**Computed minimum optical phonon frequency, mean nearest-neighbour distance and c-axis thermal expansion coefficient at 300 K of crystals that contain oxygen**

I calculated the minimum optical phonon frequency, mean nearest-neighbour distance and c-axis thermal expansion coefficient at 300 K of 10 crystals that contain oxygen with PET-OMAD-S in UPET 0.3.1, and the results are in the table below.

| crystal | min. optical phonon at Γ (cm⁻¹) | mean nearest-neighbour distance (Å) | c-axis thermal expansion coefficient at 300 K (×10⁻⁶/K) |
|---|---|---|---|
| CaHgO2 (R-3m) | 121 | 2.0553 | 3.1 |
| AlInO3 (P6_3/mmc) | 92 | 1.9415 | 3.6 |
| GaInO3 (P6_3/mmc) | 83 | 1.9930 | 3.8 |
| HfSiO (P4/nmm) | 101 | 2.2089 | 7.6 |
| Al2O3 (R-3c) | 305 | 1.8626 | 7.8 |
| LiTaO3 (P6_322) | 114 | 2.0039 | 12.1 |
| ZnSiO3 (R-3) | 141 | 1.8175 | 13.7 |
| CaCrO4 (I4_1/amd) | 56 | 1.7634 | 16.8 |
| KYO2 (R-3m) | 102 | 2.4093 | 29.3 |
| Ag2O (CdI2 type) | 126 | 2.2951 | 53.5 |

Ag2O has the largest c-axis thermal expansion coefficient at 300 K in the table, 53.5 ×10⁻⁶/K, and CaHgO2 the smallest, 3.1 ×10⁻⁶/K. Knowing the c-axis thermal expansion coefficient at 300 K of one of these crystals doesn't tell you much about its minimum optical phonon frequency.